Table of mean nearest-neighbour distance and band gap for crystals of space group I4_1/amd

The table lists the mean nearest-neighbour distance and band gap of 8 crystals of space group I4_1/amd, calculated with PBE in the unnamed plane-wave code.

| crystal | mean nearest-neighbour distance (Å) | band gap (eV) |
|---|---|---|
| HfO2 | 2.07 | 4.4 |
| ZrO2 | 2.08 | 3.9 |
| TiO2 | 1.95 | 2.1 |
| CeSiO4 | 1.76 | 1.5 |
| PrMg2 | 3.26 | 0.0 |
| TiTaN2 | 2.15 | 0.0 |
| LiSbSe2 | 2.84 | 0.0 |
| LaMg2 | 3.28 | 0.0 |

Where the mean nearest-neighbour distance is larger, the band gap is mostly smaller. HfO2 runs against this: its mean nearest-neighbour distance is larger than that of CeSiO4 (2.07 Å against 1.76 Å), but its band gap is larger (4.4 eV against 1.5 eV).